The table lists the effective hole mass and density of 10 crystals that contain hafnium, calculated with PBEsol in the unnamed code. The mean atomic mass is not a calculated result but follows from the chemical formula.

| crystal | structure | hole mass (mₑ) | density (g/cm³) | mean atomic mass (u) |
|---|---|---|---|---|
| ZrHfTi2O8 | Cmm2 | 2.48 | 6.0 | 41.12 |
| Zr2HfSi3O12 | P2 | 2.42 | 3.8 | 35.40 |
| Hf2SiGeO8 | Imm2 | 1.79 | 7.7 | 48.81 |
| ZrHf3Si4C8 | Cm | 1.51 | 6.9 | 52.20 |
| HfTiO4 | P-3m1 | 1.39 | 3.0 | 48.39 |
| HfPbBi2O6 | Pmm2 | 1.10 | 8.8 | 89.96 |
| Hf2GeO6 | P-3m1 | 0.96 | 9.5 | 58.40 |
| SrHfTiSnO6 | Pmm2 | 0.54 | 6.7 | 52.87 |
| BaHf2SnO6 | P4/mmm | 0.52 | 8.3 | 70.90 |
| SrHfTiPbO6 | Pmmm | 0.48 | 7.9 | 61.72 |

SrHfTiPbO6 sits at the bottom of the effective hole mass range with 0.48 mₑ, and ZrHfTi2O8 at the top with 2.48 mₑ. In most cases, the higher the mean atomic mass, the smaller the effective hole mass. Compared with SrHfTiSnO6, HfPbBi2O6 has a higher mean atomic mass (89.96 u versus 52.87 u) and yet a larger effective hole mass (1.10 mₑ versus 0.54 mₑ). The mean atomic mass of ZrHf3Si4C8 (52.20 u) is close to that of SrHfTiSnO6 (52.87 u), yet their effective hole mass values differ clearly (1.51 mₑ and 0.54 mₑ).

Whether each of these crystals can actually be made is not settled by such calculations, and some are known only in theory.